### Crystals of space group Cm that contain selenium: band gap, density and mean nearest-neighbour distance

The table lists band gap, density and mean nearest-neighbour distance for 11 crystals of space group Cm that contain selenium. All values were calculated at the PBE+D3(BJ) level with the unnamed code.

| crystal | band gap (eV) | density (g/cm³) | mean nearest-neighbour distance (Å) |
|---|---|---|---|
| ZrTaTe2Se2 | 0.00 | 7.72 | 2.6928 |
| NbWSe2S2 | 0.00 | 7.24 | 2.4611 |
| NbMoSe4 | 0.00 | 6.95 | 2.5458 |
| Mo4TeSe4S3 | 0.58 | 6.58 | 2.4876 |
| Al3Tl3TeSe5 | 0.61 | 5.92 | 2.5105 |
| ZrTiSnSe6 | 0.00 | 5.68 | 2.6122 |
| Ga3In3Te4Se2 | 0.40 | 5.46 | 2.6295 |
| HfSn2SeS5 | 0.39 | 5.24 | 2.5690 |
| AlGa2In3Se3S3 | 0.81 | 4.63 | 2.4898 |
| Al2GaIn3Se3S3 | 1.04 | 4.41 | 2.4866 |
| Si2SeS3 | 2.29 | 2.59 | 2.1679 |

The 6 crystals that contain sulfur have a mean band gap of 0.85 eV. The others average 0.20 eV. A larger band gap mostly goes with a lower density here. An example against the trend: Al3Tl3TeSe5 has a band gap of 0.61 eV, HfSn2SeS5 one of 0.39 eV. The density of Al3Tl3TeSe5 is 5.92 g/cm³, which is higher than 5.24 g/cm³ for HfSn2SeS5. Another exception is Mo4TeSe4S3 compared with ZrTiSnSe6. The larger band gap belongs to Mo4TeSe4S3, with 0.58 eV versus 0.00 eV for ZrTiSnSe6. The density of Mo4TeSe4S3 is still higher, at 6.58 g/cm³ versus 5.68 g/cm³ for ZrTiSnSe6. PBE+D3(BJ) tends to give band gaps that are too small compared with measurements.